Crystals of four elements: elastic constant C44, minimum optical phonon frequency, volume per atom and transverse speed of sound

Each of the 9 crystals of four elements in the table was calculated with SevenNet-0 in SevenNet, and the table gives the resulting elastic constant C44, minimum optical phonon frequency, volume per atom and transverse speed of sound.

| crystal | structure | C44 (GPa) | min. optical phonon at Γ (cm⁻¹) | volume per atom (Å³) | transverse speed of sound (km/s) |
|---|---|---|---|---|---|
| RbLi2BiI6 | Fm-3m | 2.7 | 14 | 53.2 | 1.303 |
| In4SbAsP2 | P-42m | 17.7 | 50 | 29.6 | 1.786 |
| Sr2WTeO8 | I-4 | 23.4 | 70 | 15.5 | 2.137 |
| CaHgSO | P6_3mc | 27.1 | 28 | 20.5 | 2.192 |
| La2ZrPbO6 | R-3 | 33.6 | 72 | 16.8 | 2.444 |
| Cd2Fe6CN | P4/mmm | 46.2 | 82 | 11.6 | 2.720 |
| TaNbAg2O6 | R-3 | 49.2 | −127 | 12.6 | 2.629 |
| AlGa2PN2 | I-4m2 | 54.6 | 103 | 14.2 | 3.157 |
| Hf2Ti2VN5 | R3m | 105.2 | 72 | 10.4 | 3.024 |

Crystals with a higher transverse speed of sound tend to have a higher minimum optical phonon frequency as well, though not in every case. The comparison of TaNbAg2O6 with In4SbAsP2 runs against the tendency: the transverse speed of sound of TaNbAg2O6 is higher (2.629 km/s against 1.786 km/s), whereas its minimum optical phonon frequency is lower (−127 cm⁻¹ against 50 cm⁻¹). Among the 3 crystals that contain nitrogen, the minimum optical phonon frequency averages 86 cm⁻¹. For the remaining crystals, the average is 18 cm⁻¹. The highest minimum optical phonon frequency in the table belongs to AlGa2PN2 (103 cm⁻¹), the lowest to TaNbAg2O6 (−127 cm⁻¹). In the table of phonon frequencies below, a negative value stands for an imaginary frequency, which means that the structure is not stable in this form.